The following values of formation energy and volume per atom for 13 crystals that contain gallium are calculated, not measured. The calculations used PET-MAD-S 1.6 as implemented in UPET. Unlike the other columns, the mean atomic mass is fixed by the formula and was not calculated.

```
crystal            structure  formation energy (eV/atom)  mean atomic mass (u)  volume per atom (Å³)
Sc2AlGaN4               Pmm2                       -1.48                 30.33                  11.8
Ga2BC2                I4/mmm                        0.63                 34.86                  10.8
YSc6Ga3N10              Amm2                       -1.52                 35.39                  11.2
Ga2In2SbN3                Pm                       -0.06                 66.61                  16.4
GaIn3P4                 Pmmm                        0.21                 67.26                  20.3
Al2Ga2Sb3As             Fmm2                       -0.30                 79.20                  27.5
Ga5Sb4P                  I-4                       -0.27                 86.66                  26.9
LuGaAsP                 Pmm2                       -0.69                 87.65                  25.6
AlGa4Sb5                 I-4                       -0.24                 91.47                  29.0
AlGa2In2Sb5              R3m                       -0.22                100.49                  31.5
AlGa2Cd3Sb3Te3            Cm                       -0.38                104.31                  32.0
Ga2Pt           antifluorite                       -0.63                111.51                  17.5
AlGaInBiSb4              I-4                       -0.04                113.44                  34.1
```

Crystals with a higher mean atomic mass generally have a larger volume per atom as well, though not without exception. Ga2Pt does not follow this pattern: its mean atomic mass is higher than that of Al2Ga2Sb3As (111.51 u against 79.20 u), yet its volume per atom is smaller (17.5 Å³ against 27.5 Å³). The largest volume per atom here belongs to AlGaInBiSb4 (34.1 Å³), and the smallest to Ga2BC2 (10.8 Å³).

These calculations say nothing about whether every crystal listed can be made, and some of them exist only on paper.